Calculated formation energy and volume per atom for crystals that contain yttrium

Below are the formation energy and volume per atom for 16 crystals that contain yttrium. All values were calculated with SevenNet-l3i5 using SevenNet.

| crystal | formation energy (eV/atom) | volume per atom (Å³) |
|---|---|---|
| YRu3Si2 (P6/mmm) | -0.67 | 16.268 |
| YMg2PO2 (I4/mmm) | -2.15 | 15.050 |
| LaY5Ta2O14 (C2/m) | -3.39 | 13.748 |
| YTaO4 (C2/c) | -3.25 | 12.640 |
| YTiAl2O6 (R32) | -2.96 | 9.942 |
| YTiAl2O6 (P4/mmm) | -2.72 | 9.795 |
| LaYGa2O6 (R32) | -2.64 | 11.803 |
| Y3AlF12 (Im-3m) | -3.94 | 18.901 |
| YNi (Pnma) | -0.45 | 20.251 |
| LaGd2YO6 (P3m1) | -3.44 | 14.877 |
| LaYAl2O6 (Fm-3m) | -3.24 | 10.699 |
| YScSi2O7 (C2) | -3.19 | 12.514 |
| YScAl2O6 (P4/mmm) | -3.02 | 9.976 |
| YOF (half-Heusler) | -3.80 | 13.415 |
| YTaS4 (C2/c) | -1.34 | 22.024 |
| Cs2YAgF6 (Fm-3m) | -3.02 | 20.745 |

Comparing the formation energy with the volume per atom does not reveal any clear pattern here. The 11 crystals that contain oxygen have a mean formation energy of -3.07 eV/atom. For the others, the mean is -1.88 eV/atom. YNi has the highest formation energy in the table, -0.45 eV/atom, and Y3AlF12 the lowest, -3.94 eV/atom.